The table below lists the mean nearest-neighbour distance and minimum direct gap of 14 crystals that contain lithium. All values were calculated with PBEsol in GPAW.

| crystal | mean nearest-neighbour distance (Å) | minimum direct gap (eV) |
|---|---|---|
| LiAuCl2 (P4/mmm) | 2.810 | 0.577 |
| LiGaO2 (P4/mmm) | 1.944 | 0.718 |
| SrLiN (P4_2/mmc) | 2.181 | 0.853 |
| Li2GePbSe4 (I-4) | 2.499 | 1.171 |
| Li2SnCl6 (Fm-3m) | 2.642 | 2.162 |
| Li2YBiS4 (C2/m) | 2.707 | 2.350 |
| LiAlBr4 (Cmmm) | 2.507 | 2.412 |
| Li2TaNbO6 (P4mm) | 1.937 | 2.629 |
| Li4TiS4 (I-42m) | 2.349 | 2.777 |
| Cs2LiGaCl6 (R-3m) | 2.634 | 3.057 |
| Cs2LiAgCl4 (P4mm) | 2.700 | 3.279 |
| K2LiSbCl6 (Fm-3m) | 2.733 | 3.295 |
| LiAlH4 (I4_1/a) | 1.717 | 3.599 |
| LiScF4 (R-3m) | 2.095 | 6.060 |

No consistent pattern links the minimum direct gap to the mean nearest-neighbour distance here. The largest mean nearest-neighbour distance in the table belongs to LiAuCl2 (2.810 Å), and the smallest belongs to LiAlH4 (1.717 Å).